# Calculated maximum shift of a host atom and outward shift of the neighbours of zinc vacancies

Using LAMMPS with Stillinger-Weber, we calculated the maximum shift of a host atom and outward shift of the neighbours of 10 zinc vacancies. The table summarizes the values.

```
crystal      crystal structure                                                                    defect  max. shift of a host atom (Å)  mean outward shift of neighbours (Å)
Zn3Cd3SeS5                  Cm                                Zn vacancy (site 1 of 3), cell of 23 atoms                          0.198                                   0.1
ZnHg2Te2S                 Imm2                                              Zn vacancy, cell of 29 atoms                          0.416                                  −0.1
ZnCdTeSe                    Cm  Zn vacancy, +2.25% biaxial strain in the (11-20) plane, cell of 31 atoms                          0.337                                   0.0
Zn2TeS                     R3m                       Zn vacancy (next to 3 S and 1 Te), cell of 27 atoms                          0.239                                   0.2
Zn3Cd2SeS4                 R3m                                Zn vacancy (site 3 of 3), cell of 29 atoms                          0.670                                  −0.2
CdZnS2                    P3m1                                              Zn vacancy, cell of 35 atoms                          0.704                                  −0.2
Zn2CdHg2Te5               Imm2                                Zn vacancy (site 1 of 2), cell of 29 atoms                          0.508                                  −0.4
Zn4TeSe3                 P-43m                                              Zn vacancy, cell of 31 atoms                          0.132                                   0.0
ZnS                     P6_3mc                                Zn vacancy (site 3 of 4), cell of 47 atoms                          0.337                                  −0.3
ZnHgSe2                    R3m                                              Zn vacancy, cell of 27 atoms                          0.956                                  −0.2
```

The maximum shift of a host atom ranges from 0.132 Å for the Zn vacancy in Zn4TeSe3 to 0.956 Å for the Zn vacancy in ZnHgSe2. In most cases, a larger outward shift of the neighbours goes together with a smaller maximum shift of a host atom. One exception: the Zn vacancy in ZnHgSe2 has a larger outward shift of the neighbours than the Zn vacancy in Zn2CdHg2Te5 (−0.2 Å against −0.4 Å), while the maximum shift of a host atom of the Zn vacancy in ZnHgSe2 is larger (0.956 Å against 0.508 Å). The same departure from the tendency is seen for the Zn vacancy in Zn2TeS relative to the Zn vacancy in Zn4TeSe3. The Zn vacancy in Zn2TeS has a larger outward shift of the neighbours, 0.2 Å as opposed to 0.0 Å. Its maximum shift of a host atom is nevertheless larger, at 0.239 Å compared with 0.132 Å for the Zn vacancy in Zn4TeSe3. Of the crystals in the table, 3 contain mercury. Their mean maximum shift of a host atom is 0.627 Å, while the remaining crystals average 0.374 Å.